Below are the mean nearest-neighbour distance, density of states near the Fermi level and formation energy of 9 crystals that contain titanium. The values come from PBEsol calculations done in VASP, not from measurement.

| crystal | structure | mean nearest-neighbour distance (Å) | DOS within 0.2 eV of the Fermi level (states/eV per atom) | formation energy (eV/atom) |
|---|---|---|---|---|
| Ti2Cr2C3 | C2/m | 1.977 | 0.7 | -0.5964 |
| SrZrTi2O6 | P4/mmm | 2.060 | 0.5 | -2.9137 |
| TiNbPb2O6 | Pmm2 | 2.101 | 0.2 | -2.2749 |
| HfTiNbN3 | I4mm | 2.125 | 0.4 | -1.7137 |
| Hf2TiNbN4 | Cmmm | 2.178 | 0.4 | -1.7759 |
| TiVSi2 | Cmmm | 2.504 | 0.6 | -0.4900 |
| TiIrGe2 | Pmn2_1 | 2.509 | 0.6 | -0.4677 |
| Ti2PdRuGe4 | Pm | 2.541 | 0.6 | -0.4087 |
| TiAl2Cu | R3m | 2.661 | 0.6 | -0.0785 |

As a rule, the mean nearest-neighbour distance tends to be larger where the formation energy is higher. An example that does not fit is Ti2Cr2C3, whose formation energy (-0.5964 eV/atom) is higher than that of TiNbPb2O6 (-2.2749 eV/atom), although its mean nearest-neighbour distance (1.977 Å) is smaller than that of TiNbPb2O6 (2.101 Å). At the top of the range in mean nearest-neighbour distance sits TiAl2Cu with 2.661 Å, and at the bottom Ti2Cr2C3 with 1.977 Å.

Not every crystal here is known to be makeable. Calculations of this kind cannot show that, and some of these crystals exist only on paper.